Crystals that contain beryllium compared by volume per atom and density

The table lists the volume per atom and density of 12 crystals that contain beryllium, calculated with PET-OMat-S in UPET 0.3.1. The mean atomic mass is fixed by the formula and is not an output of the calculations.

```
crystal	structure	volume per atom (Å³)	mean atomic mass (u)	density (g/cm³)
BeBi3PS4	P-43m	24.9	88.35	5.897
ZnBe2CdTe4	Cm	27.4	88.28	5.356
ZnBeTeSe	R3m	23.4	70.24	4.990
BeTe	zinc blende	22.7	68.31	4.986
BeCd2SeS2	P3m1	23.2	62.82	4.497
Zn3BeS4	P3m1	18.8	41.67	3.684
BeCuP	P4/nmm	12.0	34.51	4.787
La2YScBe4O10	P1	11.2	33.76	5.003
Be5Pd	F-43m	8.9	25.25	4.697
Be5Al4Fe2	C2/m	11.3	24.06	3.537
ZnBe2F6	C222	15.5	21.93	2.349
BeF2	P6_222	12.6	15.67	2.064
```

Crystals with a higher mean atomic mass mostly have a higher density as well. Compare BeCd2SeS2 with La2YScBe4O10: the mean atomic mass is 62.82 u and 33.76 u respectively, so BeCd2SeS2 has the higher mean atomic mass, yet its density is lower (4.497 g/cm³ against 5.003 g/cm³). The heavier atoms of BeCd2SeS2 would by themselves raise its density, but each occupies 23.2 Å³ against 11.2 Å³ in La2YScBe4O10, and this makes BeCd2SeS2 the less dense crystal. Averaged over the 3 crystals that contain tellurium, the density is 5.111 g/cm³, against 4.057 g/cm³ for the rest.